Below are the degrees of spin polarisation near the Fermi level of 12 crystals that contain oxygen. The calculations used PBE as implemented in VASP. The geometries used here come from earlier relaxations with PBEsol. Mean atomic masses need no calculation of the kind above. They are read off the chemical formula. Not all of these crystals are necessarily possible to make, and calculations of this kind cannot decide this. Some exist only on paper.

\begin{tabular}{lrrr}
\hline
crystal & structure & mean atomic mass (u) & degree of spin polarisation (\%) \\
\hline
Ru2SnPbO6 & P4/mmm & 62 & 7.3 \\
Ba2VSbO6 & Pm & 54 & 75.0 \\
VPb2SbO6 & P4/mmm & 68 & 82.2 \\
TiV3O6 & R3 & 30 & 33.1 \\
CaIrO3 & Cmcm & 56 & 9.4 \\
Ca2TiCrO6 & P4/mmm & 28 & 99.7 \\
VPb2AsO6 & P4/mmm & 64 & 65.9 \\
Ca2HfVO6 & P4/mmm & 41 & 83.5 \\
Ca2TiMnO6 & P4/mmm & 28 & 91.2 \\
Ba2VBiO6 & Pm & 63 & 74.9 \\
Ca2TiVO6 & P4/mmm & 27 & 44.3 \\
VPb2BiO6 & P4/mmm & 77 & 55.0 \\
\hline
\end{tabular}

The degree of spin polarisation near the Fermi level ranges from 7.3 % for Ru2SnPbO6 to 99.7 % for Ca2TiCrO6. No clear trend links the degree of spin polarisation near the Fermi level to the mean atomic mass across these crystals. Similar degrees of spin polarisation near the Fermi level do not guarantee similar mean atomic masses: VPb2SbO6 has 82.2 % and 68 u, Ca2HfVO6 has 83.5 % and 41 u.